Calculated maximum gap near the Fermi level and outward shift of the neighbours for point defects in crystals that contain hafnium

Below are the maximum gap near the Fermi level and outward shift of the neighbours of 8 point defects in crystals that contain hafnium, all computed with rVV10 using the unnamed plane-wave code.

```
crystal      crystal structure                                               defect  max. gap near the Fermi level (eV)  mean outward shift of neighbours (Å)
Hf2SnSe3S3                P3m1            S vacancy (site 2 of 3), cell of 62 atoms                                 0.3                                  0.08
HfIn2Se3                P2_1/m                         Hf vacancy, cell of 47 atoms                                 0.3                                  0.27
Hf2PtS6                  P-3m1                  Hf-on-Pt antisite, cell of 36 atoms                                 0.7                                  0.15
Zr2Hf3SeS9                  Cm  Hf vacancy (next to 4 S and 2 Se), cell of 29 atoms                                 1.0                                  0.10
ZrHf3S8                  P-3m1            S vacancy (site 3 of 4), cell of 35 atoms                                 0.9                                  0.32
Hf5Se9S                   P3m1           Se vacancy (site 5 of 9), cell of 44 atoms                                 0.2                                  0.33
ThCa2HfBr12               Pmm2           Br vacancy (site 1 of 8), cell of 31 atoms                                 1.5                                  0.24
HfSnSeS3                  P3m1                  Se-on-Sn antisite, cell of 24 atoms                                 0.5                                 −0.01
```

The Br vacancy in ThCa2HfBr12 has the largest maximum gap near the Fermi level in the table, 1.5 eV, and the Se vacancy in Hf5Se9S the smallest maximum gap near the Fermi level, 0.2 eV. Across these crystals, maximum gap near the Fermi level and outward shift of the neighbours do not follow each other in any clear way.